**Results for mean nearest-neighbour distance and density of crystals with the cubic perovskite structure**

Calculated values of the mean nearest-neighbour distance and density are given below for 9 crystals with the cubic perovskite structure. They were obtained with PBE+D4, using CP2K 2026.2.

```
crystal  mean nearest-neighbour distance (Å)  density (g/cm³)
KMgF3                                   2.20             2.98
BaLiCl3                                 2.63             3.64
BaLiH3                                  2.14             3.94
CsCaF3                                  2.48             3.97
CsSrF3                                  2.62             4.08
CsTlBr3                                 3.16             4.84
BaLiF3                                  2.18             5.13
CsCdF3                                  2.46             5.34
CsHgF3                                  2.52             6.40
```

For these crystals, knowledge of the density gives no clear indication of the mean nearest-neighbour distance. Among the crystals listed, CsTlBr3 has the largest mean nearest-neighbour distance, at 3.16 Å, whereas the smallest mean nearest-neighbour distance, 2.14 Å, belongs to BaLiH3.